Calculated mean nearest-neighbour distance, density of states near the Fermi level and surface energy for films with (010) faces

For 13 films with (010) faces, the mean nearest-neighbour distance, density of states near the Fermi level and surface energy given here come from PBE calculations run in Quantum ESPRESSO.

```
crystal	crystal structure	film	mean nearest-neighbour distance (Å)	DOS within 0.2 eV of the Fermi level (states/eV per atom)	surface energy (J/m²)
NiPdSi2(010)	Pmc2_1	5.9 Å	2.354	0.57	1.679
Hf2TiCN2(010)	Imm2	4.5 Å	2.162	0.49	1.593
Ta2AsP(010)	Imm2	8.5 Å	2.534	0.67	2.562
Ta2NbV2C5(010)	Immm	8.8 Å	2.084	0.48	1.348
AlNi2As(010)	Pmc2_1	11.4 Å	2.356	0.51	1.027
LiBC5(010)	Amm2	15.3 Å	1.542	0.01	3.178
TiMo2(010)	Fmmm	4.6 Å	2.562	1.57	2.445
TiTaSiGe(010)	Cm	5.3 Å	2.515	0.83	1.676
CoWP(010)	Pnma	5.6 Å	2.278	0.92	2.446
W3SiGe5(010)	Fmm2	7.1 Å	2.569	0.66	1.559
YCoC2(010)	Amm2	11.3 Å	1.805	0.39	2.303
VNiPt(010)	Imm2	3.7 Å	2.423	2.13	2.688
Zr3Ti2C5(010)	C2/m	6.9 Å	2.213	0.21	1.543
```

As a rule, though not strictly, mean nearest-neighbour distances and densities of states near the Fermi level rise together in this table. The tendency does not hold for W3SiGe5(010) and VNiPt(010). With a larger mean nearest-neighbour distance (2.569 Å against 2.423 Å), W3SiGe5(010) still has a lower density of states near the Fermi level (0.66 states/eV per atom against 2.13 states/eV per atom). Among these crystals, the highest density of states near the Fermi level belongs to VNiPt(010) and the lowest density of states near the Fermi level to LiBC5(010).